**Table of calculated minimum direct gaps: crystals of three elements**

The following table gives the minimum direct gaps of 9 crystals of three elements, as calculated in GPAW with PBE+D3(BJ). Structural relaxation was done in advance with PBEsol, and these calculations start from the relaxed structures. The mean atomic mass in the table is not a result of the calculations. It follows directly from the formula.

```
crystal	structure	mean atomic mass (u)	minimum direct gap (eV)
CdHgS2	P-4m2	94.3	0.3
ZnCd7Se8	P3m1	92.8	0.7
LiGaS2	R3m	35.2	0.8
Ga3AsP2	Imm2	57.7	1.4
Mg3ZnS4	P-6m2	33.3	1.8
SrSn2O3	P2_1/m	62.2	1.8
AlGa2N3	P3m1	34.7	2.5
Ca3PbO4	C2/m	48.9	2.7
MgAl2O4	spinel	20.3	5.4
```

At the upper end of the minimum direct gap values is MgAl2O4, with 5.4 eV. At the lower end is CdHgS2, with 0.3 eV. The minimum direct gap and the mean atomic mass mostly move in opposite directions. A crystal with a larger minimum direct gap usually has a lower mean atomic mass. Compare SrSn2O3 and LiGaS2: the minimum direct gap is larger for SrSn2O3 (1.8 eV as opposed to 0.8 eV), yet the mean atomic mass of SrSn2O3 is higher, at 62.2 u against 35.2 u.